6 crystals that contain indium listed. Their density and mean nearest-neighbour distance were calculated with BLYP, run in VASP 6.6.1. Mean atomic mass is not a calculated result. It follows from the formula.

<table>
<tr><th>crystal</th><th>mean atomic mass (u)</th><th>density (g/cm³)</th><th>mean nearest-neighbour distance (Å)</th></tr>
<tr><td>InNi6Sn (P4/mmm)</td><td>73</td><td>8.786</td><td>2.686</td></tr>
<tr><td>InP (wurtzite)</td><td>73</td><td>4.321</td><td>2.628</td></tr>
<tr><td>ZrIn2S2N2 (P-6m2)</td><td>59</td><td>5.137</td><td>2.465</td></tr>
<tr><td>AlInO3 (Cc)</td><td>38</td><td>3.968</td><td>1.847</td></tr>
<tr><td>Sc4InN5 (I4/mmm)</td><td>36</td><td>4.956</td><td>2.260</td></tr>
<tr><td>Al3InO6 (R3)</td><td>29</td><td>4.859</td><td>1.921</td></tr>
</table>

- Largest value of mean nearest-neighbour distance is for InNi6Sn (2.686 Å). Smallest is for AlInO3 (1.847 Å).
- Where the mean nearest-neighbour distance is larger, the mean atomic mass is mostly higher as well.
- Compare Sc4InN5 and AlInO3. Sc4InN5 has the larger mean nearest-neighbour distance, 2.260 Å against 1.847 Å. But its mean atomic mass is lower, 36 u against 38 u.